# Minimum direct gaps in crystals of three elements

Below are minimum direct gaps for 11 crystals of three elements. The values come from PBEsol0 calculations run in the unnamed code. These calculations used structures already relaxed with PBEsol. Unlike the other columns, the mean atomic mass needs no calculation. The formula fixes it.

```
crystal   structure  minimum direct gap (eV)  mean atomic mass (u)
MgZn4O5         R3m                      3.3                    37
Ga5InN6          R3                      3.2                    46
NaNbO3          R3c                      4.8                    33
NaNbS3          R3c                      2.0                    42
ScInN2           Cm                      3.5                    47
CuInS2        I-42d                      1.7                    61
Li3PS4        I-42m                      4.7                    23
WPbS4        I4_1/a                      2.1                    87
MgCr2O4    I4_1/amd                      5.2                    27
In3Ag5O4         Cm                      0.4                    79
Mg3ZnO4       Pm-3m                      5.9                    25
```

5.9 eV for Mg3ZnO4 is the largest minimum direct gap listed. The smallest is 0.4 eV, for In3Ag5O4. The table shows a tendency: a higher mean atomic mass goes mostly with a smaller minimum direct gap. ScInN2 and NaNbS3 go against this. ScInN2 has the higher mean atomic mass (47 u against 42 u), yet its minimum direct gap is larger: 3.5 eV against 2.0 eV. Averaged over the 3 crystals that contain magnesium, the minimum direct gap comes to 4.8 eV. Over the others it comes to 2.8 eV.